**Net spin moments per atom of crystals that contain cobalt**

Below are net spin moments per atom for 10 crystals that contain cobalt. These are calculated values, obtained with PBEsol in FLEUR MaX-R8.1. Before these calculations, all structures had been relaxed with PBE. The mean atomic mass is not a calculated result. It follows from the formula.

| crystal | mean atomic mass (u) | net moment per atom (μB) |
|---|---|---|
| SrCo2P2 (I4/mmm) | 53.49 | 0.158 |
| CoRu (R-3m) | 80.00 | 0.554 |
| CoNiCu (I4mm) | 60.39 | 0.753 |
| Mn2ZnCoF8 (P2/m) | 32.18 | 1.083 |
| Fe2Co3Cu3 (P-4m2) | 59.89 | 1.301 |
| InFe2Co4Ge (R-3m) | 66.86 | 1.345 |
| Fe2Co2Ni3 (I4mm) | 57.95 | 1.454 |
| FeCoNi (P3m1) | 57.82 | 1.605 |
| GaFe2Co3 (P4/mmm) | 59.70 | 1.634 |
| FeCo (Cmme) | 57.39 | 2.149 |

FeCo has the largest net spin moment per atom in the table, at 2.149 μB. SrCo2P2 has the smallest, at 0.158 μB. For these crystals, the net spin moment per atom and the mean atomic mass appear unrelated. The mean net spin moment per atom is 1.581 μB for crystals that contain iron, of which there are 6. For the rest it is 0.637 μB.